### Computed density of states near the Fermi level, surface energy and work function of selected films that contain gallium

For 11 films that contain gallium, the table reports the density of states near the Fermi level, surface energy and work function, computed at the PBEsol level in GPAW.

| crystal | crystal structure | film | DOS within 0.2 eV of the Fermi level (states/eV per atom) | surface energy (J/m²) | work function (eV) |
|---|---|---|---|---|---|
| LuGa3(111) | Cu3Au type | 12.0 Å | 0.4 | 1.098 | 4.16 |
| Nb2GaRh(110) | Pmmm | 4.6 Å | 1.1 | 1.950 | 4.70 |
| ScTaAlGa(110) | Pmm2 | 4.7 Å | 1.0 | 1.608 | 4.02 |
| Ga2Pt(110) | antifluorite | 10.5 Å | 0.4 | 1.170 | 4.60 |
| Ti2GaSeS2(100) | C2 | 10.6 Å | 0.7 | 0.521 | 3.91 |
| ScTaGa2As2(110) | F222 | 4.4 Å | 0.4 | 0.960 | 4.19 |
| NaHfGa8(010) | C2/m | 9.0 Å | 0.4 | 0.677 | 3.91 |
| ZrGa2(010) | Cmmm | 19.2 Å | 0.4 | 1.385 | 4.00 |
| GaPt(110) | P2_13 | 3.5 Å | 0.5 | 1.402 | 4.70 |
| AlGaNiRu(110) | P4mm | 4.2 Å | 0.9 | 2.046 | 4.83 |
| ZrTa2Ga9(100) | C2/m | 6.9 Å | 0.6 | 1.517 | 4.35 |

A larger work function goes, for most of the crystals, with a higher surface energy. One case that departs from this is Ga2Pt(110), whose work function of 4.60 eV exceeds the 4.02 eV of ScTaAlGa(110), while its surface energy of 1.170 J/m² is lower than the 1.608 J/m² of ScTaAlGa(110). A further exception concerns ScTaGa2As2(110) and ZrGa2(010). ScTaGa2As2(110) has the larger work function (4.19 eV against 4.00 eV), yet its surface energy is lower (0.960 J/m² against 1.385 J/m²).